For 16 films that contain beryllium, the ionisation energy and band gap were calculated with HSE06@PBE using GPAW. The results are given below. The calculations used structures previously relaxed with r2SCAN.

| crystal | crystal structure | film | ionisation energy (eV) | band gap (eV) |
|---|---|---|---|---|
| BeF2(0001) | P3_121 | 8.8 Å | 11.5 | 9.442 |
| BeO(001) | P4_2/mnm | 10.8 Å | 8.3 | 7.114 |
| Na2Be2O3(001) | P2_1/c | 9.8 Å | 6.0 | 4.628 |
| BeS(10-10) | wurtzite | 14.8 Å | 7.0 | 4.559 |
| BeSe(110) | zinc blende | 3.7 Å | 6.9 | 4.471 |
| Zn2BeSeS2(11-20) | P3m1 | 3.7 Å | 7.0 | 4.300 |
| Zn2BeS3(11-20) | P3m1 | 5.5 Å | 7.0 | 3.560 |
| MgBeHgS3(11-20) | P3m1 | 7.7 Å | 6.4 | 2.899 |
| ZnBeCdSe3(11-20) | P3m1 | 7.9 Å | 6.4 | 2.850 |
| CaBe2As2(11-20) | P-3m1 | 3.9 Å | 4.8 | 2.777 |
| ZnBeHgTe3(010) | Cm | 4.3 Å | 5.8 | 2.704 |
| Zn2BeTeS2(010) | Imm2 | 7.8 Å | 5.4 | 2.433 |
| BeCd4Te3Se2(010) | Cm | 6.5 Å | 6.0 | 2.339 |
| BeSiAs2(110) | I-42d | 3.8 Å | 6.0 | 1.983 |
| MgBe2As2(11-20) | P-3m1 | 7.5 Å | 5.1 | 1.728 |
| BeCdSn2P4(100) | I-4 | 14.2 Å | 5.0 | 0.530 |

Crystals with a larger band gap tend to have a higher ionisation energy. The tendency does not hold for Na2Be2O3(001) and Zn2BeS3(11-20). The band gap of Na2Be2O3(001) is larger, 4.628 eV against 3.560 eV, but its ionisation energy, 6.0 eV, is lower than that of Zn2BeS3(11-20), 7.0 eV. At 11.5 eV, the ionisation energy of BeF2(0001) is the highest in the set. That of CaBe2As2(11-20), 4.8 eV, is the lowest.